# Crystals that contain gallium: minimum direct gap and effective hole mass

For 6 crystals that contain gallium, the minimum direct gap and effective hole mass listed here were obtained from calculations with optB86b-vdW, carried out in VASP. These calculations start from structures that had been relaxed with PBE+D3(BJ). The column of mean atomic mass is derived from the chemical formulae rather than from the calculations.

| crystal | structure | minimum direct gap (eV) | mean atomic mass (u) | hole mass (mₑ) |
|---|---|---|---|---|
| Ga3InSe2S2 | P3m1 | 0.9 | 68 | 0.28 |
| Ga4Se3S | P3m1 | 0.8 | 68 | 0.24 |
| Ga3InSe3S | P3m1 | 0.7 | 74 | 0.24 |
| Ga3InSe4 | P3m1 | 0.5 | 80 | 0.16 |
| GaInSe2 | P6_3mc | 0.3 | 86 | 0.12 |
| Ga2TeSe | P-3m1 | 0.3 | 87 | 0.12 |

Averaged over the 3 crystals that contain sulfur, the effective hole mass amounts to 0.25 mₑ. For the others, the average is 0.13 mₑ. The effective hole mass generally increases with the minimum direct gap. Where the minimum direct gap is larger, the effective hole mass is for the most part larger too.